**The electron affinity, ionisation energy and band gap of films with (001) faces**

Listed here are 7 films with (001) faces with their electron affinity, ionisation energy and band gap, all calculated with LDA using CP2K. The structures used had previously been relaxed with PBEsol.

| crystal | crystal structure | film | electron affinity (eV) | ionisation energy (eV) | band gap (eV) |
|---|---|---|---|---|---|
| K2MnF4(001) | I4/mmm | 13.1 Å | 1.3 | 2.4 | 1.03 |
| Rb2CaH4(001) | I4/mmm | 7.3 Å | 1.5 | 4.2 | 2.70 |
| RbCl(001) | rock salt | 9.8 Å | 1.6 | 6.2 | 4.57 |
| PbSO3(001) | Pnma | 13.5 Å | 3.0 | 6.3 | 3.27 |
| ZrSO(001) | P2_13 | 5.7 Å | 3.5 | 5.8 | 2.22 |
| ZrO2(001) | P2_1/c | 10.4 Å | 4.0 | 7.4 | 3.40 |
| SnTe(001) | rock salt | 15.7 Å | 4.2 | 4.4 | 0.26 |

Of the crystals listed, RbCl(001) has the largest band gap (4.57 eV) and SnTe(001) the smallest band gap (0.26 eV). Crystals with a higher ionisation energy tend to have a larger band gap as well. Compare PbSO3(001) with RbCl(001): the ionisation energy is 6.3 eV for PbSO3(001) and 6.2 eV for RbCl(001), so higher for PbSO3(001), whereas the band gap of PbSO3(001), 3.27 eV, is smaller than that of RbCl(001), 4.57 eV.